For 10 crystals of three elements, the minimum direct gap and mean nearest-neighbour distance were calculated with optB86b-vdW, using VASP. The results are given in the table below.

| crystal | minimum direct gap (eV) | mean nearest-neighbour distance (Å) |
|---|---|---|
| Ge2TeS (R3m) | 0.56 | 2.73 |
| K2PdS2 (Immm) | 1.57 | 2.72 |
| Mo2Se3S (P3m1) | 1.16 | 2.50 |
| ZnPbS2 (P3m1) | 1.47 | 2.47 |
| TaVS5 (P2_1/m) | 0.82 | 2.19 |
| InAgO2 (R-3m) | 0.99 | 2.11 |
| CaTiO3 (cubic perovskite) | 2.30 | 2.09 |
| Li2GeN2 (I4/mmm) | 2.17 | 1.85 |
| TaVO5 (P2_1/m) | 1.69 | 1.81 |
| Li2CN2 (I4/mmm) | 3.62 | 1.57 |

- In most cases, a larger mean nearest-neighbour distance goes together with a smaller minimum direct gap.
- Comparing K2PdS2 with TaVS5 shows an exception. The mean nearest-neighbour distance of K2PdS2 is larger (2.72 Å against 2.19 Å), while its minimum direct gap is larger (1.57 eV against 0.82 eV).
- Taking the 5 crystals that contain sulfur as one group, their mean minimum direct gap is 1.12 eV. The remaining crystals have a mean of 2.15 eV.
- Of the crystals in the table, Li2CN2 has the largest minimum direct gap, at 3.62 eV, and Ge2TeS has the smallest, at 0.56 eV.
- InAgO2 and CaTiO3 have nearly the same mean nearest-neighbour distance (2.11 Å and 2.09 Å), yet their values of minimum direct gap differ clearly: 0.99 eV and 2.30 eV.